Density and Young's modulus of crystals that contain gallium

Calculated values only: density and Young's modulus of 6 crystals that contain gallium, obtained with UPET 0.3.1 at the PET-OMat-S level.

| crystal | structure | density (g/cm³) | Young's modulus (GPa) |
|---|---|---|---|
| NbGa2Ni9 | P4/mmm | 8.98 | 232.4 |
| Mn6AlGa | Cmmm | 7.13 | 161.5 |
| AlGaNiPd | P4mm | 8.05 | 122.4 |
| Ga5As2P2N | Pm | 4.79 | 112.2 |
| Al3GaSb3P | R3m | 4.11 | 77.8 |
| Ga3InAs2N2 | P3m1 | 5.68 | 60.8 |

At 232.4 GPa, the Young's modulus of NbGa2Ni9 is the highest in the set, while Ga3InAs2N2 sits at the bottom with 60.8 GPa. A higher density tends to come with a higher Young's modulus in this set. Not every pair fits. AlGaNiPd has 8.05 g/cm³ for the density and Mn6AlGa has 7.13 g/cm³, but the Young's modulus of AlGaNiPd (122.4 GPa) is lower than that of Mn6AlGa (161.5 GPa). These calculations say nothing about whether every crystal here can be made. Several may exist only on paper.